We calculated the volume per atom, formation energy and density of 9 crystals that contain niobium. The method was vdW-DF-cx. The calculations ran in SIESTA 5.4.2.

```
crystal    structure  volume per atom (Å³)  formation energy (eV/atom)  density (g/cm³)
Nb2Al3Pt    P6_3/mmc                  15.6                       −0.65            8.197
Ti2NbN3         Cmcm                   9.9                       −1.93            6.468
Nb3Zn           Pmm2                  16.9                        0.09            8.453
TaNbC2        P4/mmm                  11.1                       −0.72           11.120
NbWSi4          Amm2                  14.4                       −0.21            7.497
NbW             Cmmm                  16.6                       −0.06           13.863
Ti2NbN3         Immm                   9.9                       −1.96            6.471
NbAlBr2N2         Pm                  17.4                       −1.17            4.894
NaNbSe2O7       Cmcm                  13.8                       −1.55            4.232
```

As a rule, a higher density goes with a higher formation energy in this table. Not every pair follows the trend. For TaNbC2, the density is 11.120 g/cm³ and the formation energy is −0.72 eV/atom. For NbWSi4, they are 7.497 g/cm³ and −0.21 eV/atom. So TaNbC2 has the higher density but the lower formation energy. Ti2NbN3 (Immm) and NbAlBr2N2 are another exception. Ti2NbN3 (Immm) has the higher density, with 6.471 g/cm³ against 4.894 g/cm³. Yet its formation energy of −1.96 eV/atom is lower than that of NbAlBr2N2, which is −1.17 eV/atom. No crystal in the table has a formation energy above that of Nb3Zn, which is 0.09 eV/atom. No crystal has one below that of Ti2NbN3 (Immm), which is −1.96 eV/atom. 3 crystals in the table contain nitrogen. Their mean formation energy is −1.69 eV/atom. The mean for the others is −0.52 eV/atom.